The table below lists the mean nearest-neighbour distance and surface energy of 15 films that contain oxygen. I calculated all values with rigid-ion Morse in LAMMPS 22 Jul 2025.

<table>
<tr><th>crystal</th><th>crystal structure</th><th>film</th><th>mean nearest-neighbour distance (Å)</th><th>surface energy (J/m²)</th></tr>
<tr><td>Al2O3(0001)</td><td>R-3c</td><td>13.1 Å</td><td>1.771</td><td>2.73</td></tr>
<tr><td>BaZnO2(10-10)</td><td>P3_121</td><td>6.8 Å</td><td>2.096</td><td>1.13</td></tr>
<tr><td>BaO(001)</td><td>rock salt</td><td>16.8 Å</td><td>2.751</td><td>0.58</td></tr>
<tr><td>SnSiO4(110)</td><td>I4_1/amd</td><td>4.6 Å</td><td>1.702</td><td>2.10</td></tr>
<tr><td>SrMgO2(001)</td><td>Pnma</td><td>10.8 Å</td><td>2.101</td><td>1.12</td></tr>
<tr><td>LiAlO2(11-20)</td><td>R-3m</td><td>7.1 Å</td><td>1.854</td><td>2.67</td></tr>
<tr><td>MgSiO3(0001)</td><td>R-3</td><td>9.2 Å</td><td>1.789</td><td>1.51</td></tr>
<tr><td>GeO2(110)</td><td>rutile</td><td>9.5 Å</td><td>1.828</td><td>1.97</td></tr>
<tr><td>SnO2(110)</td><td>rutile</td><td>16.8 Å</td><td>2.017</td><td>1.92</td></tr>
<tr><td>Ba2ZrO4(100)</td><td>I4/mmm</td><td>10.4 Å</td><td>2.264</td><td>1.20</td></tr>
<tr><td>MnO(001)</td><td>rock salt</td><td>6.7 Å</td><td>2.218</td><td>0.96</td></tr>
<tr><td>MgZnO2(010)</td><td>Cmmm</td><td>11.6 Å</td><td>1.920</td><td>2.92</td></tr>
<tr><td>Li2O(111)</td><td>antifluorite</td><td>5.3 Å</td><td>1.989</td><td>0.65</td></tr>
<tr><td>Ca3MnO4(010)</td><td>C2/m</td><td>6.6 Å</td><td>2.244</td><td>1.47</td></tr>
<tr><td>Sr2TiO4(001)</td><td>I4/mmm</td><td>12.5 Å</td><td>2.151</td><td>0.68</td></tr>
</table>

Among these crystals, the mean nearest-neighbour distance of BaO(001) is largest, at 2.751 Å, while that of SnSiO4(110) is smallest, at 1.702 Å. Crystals with a higher surface energy mostly have a smaller mean nearest-neighbour distance. The tendency does not hold for Ca3MnO4(010) and Li2O(111): although the surface energy of Ca3MnO4(010) (1.47 J/m²) is higher than that of Li2O(111) (0.65 J/m²), the mean nearest-neighbour distance of Ca3MnO4(010) (2.244 Å) is larger than that of Li2O(111) (1.989 Å).